The table lists 10 crystals that contain gallium together with their band gaps, calculated with SCAN in GPAW. The structures used here are those obtained earlier by relaxation with PBE. No calculation enters the mean atomic mass, which is given by the formula of each crystal.

```
crystal       structure  band gap (eV)  mean atomic mass (u)
GaInAs2             R3m           0.00                  83.6
AlGa3Bi2As2        P3m1           0.00                 100.5
GaIn3SbAs3           Pm           0.00                  95.1
GaIn2N3           I-4m2           0.15                  56.9
AlGaIn2As4        P-42m           0.33                  78.3
GaInAsP          Pmc2_1           0.59                  72.6
AlGaSbAs     I2_12_12_1           0.75                  73.3
ScGaCu2O4         P-3m1           1.07                  38.2
Sc2GaN3           P-3m1           1.25                  33.6
Al3GaAs3P            Cm           1.70                  50.8
```

The band gap and the mean atomic mass tend to move in opposite directions across the table. Of AlGaSbAs and GaIn2N3, it is AlGaSbAs that has the larger band gap (0.75 eV, against 0.15 eV for GaIn2N3). Its mean atomic mass, however, is higher: 73.3 u against 56.9 u. A mean band gap of 0.21 eV is found for the 5 crystals that contain indium, and one of 0.95 eV for the rest.